# Calculated density and formation energy for crystals of space group Pmc2_1

The density and formation energy shown here were calculated for 14 crystals of space group Pmc2_1 with VASP at the PBEsol level. Unlike the other values, the mean atomic mass comes directly from the formula.

| crystal | density (g/cm³) | mean atomic mass (u) | formation energy (eV/atom) |
|---|---|---|---|
| CoAgSi2 | 6.744 | 55.74 | -0.1963 |
| CdCuO2 | 6.775 | 51.99 | -0.6902 |
| Zn3MoN4 | 5.888 | 43.51 | -0.1647 |
| TiSiGe | 5.458 | 49.53 | -0.5048 |
| VWO5 | 4.801 | 44.97 | -2.1827 |
| NiRuGe2 | 9.167 | 76.26 | -0.3357 |
| ScGaN2 | 4.673 | 35.67 | -1.1436 |
| AuPTeI | 7.464 | 120.61 | -0.0460 |
| FePdB2 | 8.566 | 45.97 | -0.1968 |
| FePtB2 | 12.447 | 68.14 | -0.1756 |
| HfPtSi2 | 11.129 | 107.44 | -0.6293 |
| Pt4Si3Ge | 12.778 | 117.15 | -0.6746 |
| LiHS | 1.459 | 13.34 | -0.7916 |
| FeNiB2 | 7.363 | 34.04 | -0.4136 |

Pt4Si3Ge and LiHS mark the two ends of the range in density, with 12.778 g/cm³ and 1.459 g/cm³. Most crystals with a higher mean atomic mass also have a higher density, with some exceptions. The trend does not always hold. TiSiGe has a higher mean atomic mass than FeNiB2 (49.53 u against 34.04 u), yet its density is lower: 5.458 g/cm³ compared with 7.363 g/cm³. The lower density of TiSiGe comes from the room its atoms take up. Each occupies 15.068 Å³ on average, against 7.677 Å³ in FeNiB2. This more than offsets the heavier atoms of TiSiGe, because density is mean atomic mass over volume per atom. AuPTeI and FePtB2 also run against the trend. The mean atomic mass of AuPTeI is higher (120.61 u against 68.14 u), but the density of AuPTeI, 7.464 g/cm³, is lower than the 12.447 g/cm³ found for FePtB2. Density is mean atomic mass over volume per atom. For AuPTeI, the volume per atom is 26.833 Å³, against 9.090 Å³ for FePtB2. This is why AuPTeI is the less dense of the two, even though its atoms are heavier. Going down the group in the series FeNiB2 7.363 g/cm³, FePdB2 8.566 g/cm³, FePtB2 12.447 g/cm³, the density rises at each step.